Maximum gap near the Fermi level and defect formation energy of point defects in crystals that contain tellurium

What follows are the calculated maximum gap near the Fermi level and defect formation energy of 9 point defects in crystals that contain tellurium. The method was PBEsol, and the program was GPAW.

| crystal | crystal structure | defect | max. gap near the Fermi level (eV) | defect formation energy (eV) |
|---|---|---|---|---|
| Bi3SbTe6 | – | Te-on-Bi antisite (site 3 of 3), sheet, cell of 20 atoms | 0.29 | 1.2 |
| YCu3Te3 | R-3 | Y vacancy, cell of 27 atoms | 0.33 | 3.5 |
| HgCdTe2 | P3m1 | Te vacancy (next to 1 Cd and 3 Hg), cell of 35 atoms | 0.34 | 2.2 |
| BiSb3Te3Se3 | – | Se-on-Sb antisite (next to 3 Se), sheet, cell of 20 atoms | 0.42 | 1.1 |
| Zn5Te3Se2 | R3m | Te-on-Se antisite (site 1 of 2), cell of 30 atoms | 0.69 | 0.4 |
| ZnCd2TeSe2 | Cm | Se vacancy (next to 2 Cd and 2 Zn), cell of 35 atoms | 1.03 | 2.7 |
| Al2TeSe | – | Te vacancy, sheet, cell of 35 atoms | 1.13 | 1.9 |
| Ga2TeS2 | I4_1md | Te-on-S antisite, cell of 30 atoms | 1.63 | 0.9 |
| Na2Te | antifluorite | Na interstitial, cell of 25 atoms | 1.82 | 2.2 |

The maximum gap near the Fermi level is largest for the Na interstitial in Na2Te (1.82 eV) and smallest for the Te-on-Bi antisite in Bi3SbTe6 (0.29 eV). The maximum gap near the Fermi level and the defect formation energy do not follow each other in any obvious way. No defect here is charged. Atoms added or removed are exchanged with the pure elements.